## Computed ionisation energy, electron affinity, band gap and surface energy of films that contain oxygen

The table below lists 12 films that contain oxygen together with their ionisation energy, electron affinity, band gap and surface energy, all of which were calculated with PBE in CP2K.

```json
[
  {"crystal": "GeSnO4(100)", "crystal structure": "Cmmm", "film": "9.8 Å", "ionisation energy (eV)": 7.90, "electron affinity (eV)": 7.504, "band gap (eV)": 0.4, "surface energy (J/m²)": 1.0},
  {"crystal": "TiGeO4(010)", "crystal structure": "Cmmm", "film": "9.6 Å", "ionisation energy (eV)": 7.62, "electron affinity (eV)": 6.971, "band gap (eV)": 0.7, "surface energy (J/m²)": 1.0},
  {"crystal": "SiO2(110)", "crystal structure": "C222_1", "film": "8.8 Å", "ionisation energy (eV)": 7.21, "electron affinity (eV)": 4.629, "band gap (eV)": 2.6, "surface energy (J/m²)": 1.5},
  {"crystal": "AlGaO3(11-20)", "crystal structure": "R-3", "film": "9.9 Å", "ionisation energy (eV)": 7.08, "electron affinity (eV)": 4.899, "band gap (eV)": 2.2, "surface energy (J/m²)": 1.6},
  {"crystal": "TaAlO4(010)", "crystal structure": "Pbcn", "film": "17.1 Å", "ionisation energy (eV)": 6.92, "electron affinity (eV)": 3.714, "band gap (eV)": 3.2, "surface energy (J/m²)": 1.2},
  {"crystal": "KAlMo2O8(10-10)", "crystal structure": "P-3m1", "film": "9.7 Å", "ionisation energy (eV)": 6.30, "electron affinity (eV)": 5.699, "band gap (eV)": 0.6, "surface energy (J/m²)": 1.9},
  {"crystal": "LaBO3(010)", "crystal structure": "P2_1/m", "film": "7.7 Å", "ionisation energy (eV)": 6.15, "electron affinity (eV)": 2.348, "band gap (eV)": 3.8, "surface energy (J/m²)": 1.0},
  {"crystal": "HfO2(001)", "crystal structure": "I4_1/amd", "film": "13.1 Å", "ionisation energy (eV)": 5.93, "electron affinity (eV)": 2.309, "band gap (eV)": 3.6, "surface energy (J/m²)": 1.3},
  {"crystal": "In2O3(10-11)", "crystal structure": "R-3c", "film": "4.6 Å", "ionisation energy (eV)": 5.86, "electron affinity (eV)": 4.810, "band gap (eV)": 1.0, "surface energy (J/m²)": 1.0},
  {"crystal": "MgO(10-10)", "crystal structure": "P6_3/mmc", "film": "9.1 Å", "ionisation energy (eV)": 5.23, "electron affinity (eV)": 2.156, "band gap (eV)": 3.1, "surface energy (J/m²)": 1.1},
  {"crystal": "MgZnO2(10-10)", "crystal structure": "R-3m", "film": "5.3 Å", "ionisation energy (eV)": 4.99, "electron affinity (eV)": 4.005, "band gap (eV)": 1.0, "surface energy (J/m²)": 1.6},
  {"crystal": "Na2ZnGeO4(010)", "crystal structure": "C2/m", "film": "4.5 Å", "ionisation energy (eV)": 4.08, "electron affinity (eV)": 3.347, "band gap (eV)": 0.7, "surface energy (J/m²)": 1.0}
]
```

The band gap ranges from 0.4 eV for GeSnO4(100) up to 3.8 eV for LaBO3(010), so these two crystals mark the smallest and the largest band gap in the table. The table suggests that the electron affinity runs against the band gap, so that a larger band gap generally goes along with a smaller electron affinity. A counterexample is provided by AlGaO3(11-20), whose band gap of 2.2 eV is larger than the 0.7 eV of Na2ZnGeO4(010), while its electron affinity (4.899 eV) is nevertheless larger than the 3.347 eV of Na2ZnGeO4(010). If we separate out the 3 crystals that contain germanium, their mean band gap is 0.6 eV, while the others average 2.3 eV.